Results for films with (110) faces: surface energy and mean nearest-neighbour distance

Listed here are surface energy and mean nearest-neighbour distance for 11 films with (110) faces. They were obtained from calculations with UPET at the PET-OMAD-S level.

<table>
<tr><th>crystal</th><th>crystal structure</th><th>film</th><th>surface energy (J/m²)</th><th>mean nearest-neighbour distance (Å)</th></tr>
<tr><td>CsCl(110)</td><td>CsCl type</td><td>11.2 Å</td><td>0.16</td><td>3.47</td></tr>
<tr><td>LiAsSe2(110)</td><td>C2/m</td><td>16.2 Å</td><td>0.16</td><td>2.46</td></tr>
<tr><td>BaSrCa8(110)</td><td>P4/m</td><td>12.4 Å</td><td>0.49</td><td>3.83</td></tr>
<tr><td>InAs(110)</td><td>zinc blende</td><td>6.5 Å</td><td>0.55</td><td>2.63</td></tr>
<tr><td>ScAuSn(110)</td><td>half-Heusler</td><td>4.5 Å</td><td>1.31</td><td>2.68</td></tr>
<tr><td>ScZrGa2(110)</td><td>Pmmm</td><td>7.2 Å</td><td>1.40</td><td>2.82</td></tr>
<tr><td>TiAl(110)</td><td>P4/mmm</td><td>17.9 Å</td><td>1.79</td><td>2.78</td></tr>
<tr><td>Al2CuRu(110)</td><td>Cmme</td><td>8.7 Å</td><td>1.81</td><td>2.49</td></tr>
<tr><td>CoSi2(110)</td><td>fluorite</td><td>7.5 Å</td><td>1.94</td><td>2.28</td></tr>
<tr><td>MoB4(110)</td><td>Immm</td><td>10.1 Å</td><td>2.28</td><td>1.84</td></tr>
<tr><td>MgO(110)</td><td>rock salt</td><td>6.0 Å</td><td>2.29</td><td>2.01</td></tr>
</table>

In general, the mean nearest-neighbour distance is smaller where the surface energy is higher. The relation is a tendency, not a rule. ScZrGa2(110) and LiAsSe2(110) do not follow this tendency. ScZrGa2(110) has the higher surface energy (1.40 J/m² against 0.16 J/m²), but its mean nearest-neighbour distance (2.82 Å) is larger than that of LiAsSe2(110) (2.46 Å). At the upper end of the mean nearest-neighbour distance range is BaSrCa8(110) with 3.83 Å. At the lower end is MoB4(110) with 1.84 Å.